# Transverse speed of sound and maximum zone-centre phonon frequency without LO shift of crystals of four elements

The table lists the transverse speed of sound and maximum zone-centre phonon frequency without LO shift of 10 crystals of four elements, as calculated with PET-OMAD-S in UPET. Mean atomic masses are obtained from the formulas alone and were not calculated.

| crystal | transverse speed of sound (km/s) | mean atomic mass (u) | max. phonon at Γ, no LO shift (cm⁻¹) |
|---|---|---|---|
| Li3PSe2S2 (Fmm2) | 1.9 | 34.23 | 514 |
| PtIrSiGe (Pm) | 2.3 | 122.00 | 399 |
| Y3Sc2InAs6 (P3m1) | 2.7 | 76.75 | 265 |
| Ti3Al6CuPt2 (Imm2) | 2.9 | 63.27 | 349 |
| Hf3WCN3 (P4mm) | 3.1 | 96.67 | 625 |
| YScIn2N4 (P2/m) | 3.7 | 52.44 | 591 |
| HfTaV2N4 (P3m1) | 3.7 | 64.67 | 693 |
| YScInN3 (I4mm) | 4.1 | 48.45 | 582 |
| Ti2NbCN2 (Imm2) | 5.0 | 38.11 | 683 |
| AlBPN (P3m1) | 5.8 | 20.69 | 824 |

Of all entries, the transverse speed of sound is highest for AlBPN (5.8 km/s) and lowest for Li3PSe2S2 (1.9 km/s). Crystals with a higher maximum zone-centre phonon frequency without LO shift tend to have a higher transverse speed of sound as well. Against this trend, the transverse speed of sound of Li3PSe2S2 (1.9 km/s) is lower than that of Y3Sc2InAs6 (2.7 km/s), even though the maximum zone-centre phonon frequency without LO shift of Li3PSe2S2 (514 cm⁻¹) is higher than that of Y3Sc2InAs6 (265 cm⁻¹). The tendency is likewise not followed by Hf3WCN3 and YScInN3. The higher maximum zone-centre phonon frequency without LO shift is found for Hf3WCN3 (625 cm⁻¹, compared with 582 cm⁻¹ for YScInN3), while the transverse speed of sound of Hf3WCN3, 3.1 km/s, is lower than that of YScInN3, 4.1 km/s.